# Computed Fermi velocity and density of states near the Fermi level for crystals that contain silicon

We calculate the Fermi velocity and density of states near the Fermi level of 8 crystals that contain silicon with WC, using FLEUR, and collect the values in the table below. The crystal structures come from a prior relaxation with r2SCAN.

| crystal | mean Fermi velocity (×10⁵ m/s) | DOS within 0.2 eV of the Fermi level (states/eV per atom) |
|---|---|---|
| ThSi (NiAs type) | 3.62 | 0.86 |
| SnGeSiC (Pmm2) | 8.28 | 0.27 |
| CoSi2 (fluorite) | 7.49 | 0.34 |
| FeSi2 (fluorite) | 4.20 | 0.86 |
| Hf2SiGe (C2/m) | 5.07 | 0.42 |
| PdSi2 (fluorite) | 7.77 | 0.32 |
| WMoSiC (Pmm2) | 3.85 | 0.47 |
| Ti2SiGe (C2/m) | 3.35 | 0.56 |

In general, the Fermi velocity falls as the density of states near the Fermi level rises, although not in every case. FeSi2 departs from this tendency: its density of states near the Fermi level is higher than that of Ti2SiGe (0.86 states/eV per atom against 0.56 states/eV per atom), yet its Fermi velocity is higher (4.20 ×10⁵ m/s against 3.35 ×10⁵ m/s).